**Crystals that contain gallium: formation energy, volume per atom and density**

This table gives calculated formation energy, volume per atom and density for 9 crystals that contain gallium. The calculations used PET-OMAD-S and were run in UPET. The mean atomic mass comes straight from the formula, not from the calculations.

| crystal | structure | formation energy (eV/atom) | volume per atom (Å³) | density (g/cm³) | mean atomic mass (u) |
|---|---|---|---|---|---|
| Sc4GaN5 | I4/mmm | -1.6848 | 10.85 | 4.9 | 32 |
| Sc2GaN3 | Cm | -1.3926 | 12.49 | 4.5 | 34 |
| Al2Ga3P5 | R3m | -0.4674 | 20.25 | 3.4 | 42 |
| AlGa2P3 | Cm | -0.4560 | 20.23 | 3.5 | 43 |
| AgGaS2 | Amm2 | -0.3905 | 21.44 | 4.7 | 60 |
| Ga2TeS2 | I4_1md | -0.5634 | 25.08 | 4.4 | 66 |
| Al2Ga2InSb4As | C2 | -0.1356 | 28.58 | 5.1 | 87 |
| SrGa2Cd2 | I4/mmm | -0.3756 | 22.69 | 6.6 | 90 |
| GaCd3Pt2 | Pn-3m | -0.2323 | 20.36 | 10.8 | 133 |

The formation energy mostly goes up with the mean atomic mass. Ga2TeS2 and AlGa2P3 go against this. Ga2TeS2 has the higher mean atomic mass (66 u against 43 u), yet its formation energy is lower (-0.5634 eV/atom against -0.4560 eV/atom).